Calculated change in volume per atom, gap between filled and empty levels and distance to the site's neighbours of sulfur-doped crystals

Below are the change in volume per atom, gap between filled and empty levels and distance to the site's neighbours of 15 sulfur-doped crystals. The values are results of r2SCAN+D3(BJ) calculations carried out with VASP.

| crystal | crystal structure | defect | change in volume (%) | gap between filled and empty levels (eV) | mean distance to neighbours (Å) |
|---|---|---|---|---|---|
| BN | wurtzite | S-doped, cell of 36 atoms | 4.3 | 0.00 | 1.7920 |
| Si3N4 | P6_3/m | S-doped, cell of 42 atoms | 2.8 | 0.00 | 2.1583 |
| As2Te3 | R-3m | S-doped, cell of 35 atoms | 1.2 | 0.00 | 3.1478 |
| Se | P3_121 | S-doped, cell of 27 atoms | −0.2 | 1.11 | 2.2351 |
| ZrNCl | R-3m | S-doped, cell of 24 atoms | −0.2 | 0.00 | 2.8489 |
| BeCl2 | Ibam | S-doped, cell of 30 atoms | −0.3 | 1.90 | 2.0760 |
| MoSe2 | R3m | S-doped, cell of 36 atoms | −0.4 | 0.98 | 2.4033 |
| SiSe2 | Ibam | S-doped, cell of 36 atoms | −0.5 | 2.08 | 2.1395 |
| ZrHf3Se8 | P2/m | S-doped, cell of 24 atoms | −0.6 | 0.76 | 2.5370 |
| Ga2TeSe | P6_3mc | S-doped, cell of 32 atoms | −0.6 | 0.91 | 2.4095 |
| HgSe | P3_221 | S-doped, cell of 24 atoms | −0.6 | 1.11 | 2.4133 |
| MgI2 | CdI2 type | S-doped, cell of 27 atoms | −0.9 | 0.70 | 2.5283 |
| GaTe | P6_3/mmc | S-doped, cell of 32 atoms | −1.9 | 0.48 | 2.4047 |
| BiI | C2/m | S-doped, cell of 24 atoms | −2.7 | 0.00 | 2.6011 |
| AgIO4 | I-42m | S-doped, cell of 24 atoms | −5.1 | 0.00 | 1.4860 |

No clear relation between the gap between filled and empty levels and the distance to the site's neighbours can be seen in this table. The 3 crystals that contain nitrogen have a mean gap between filled and empty levels of 0.00 eV. For the others, the mean is 0.84 eV.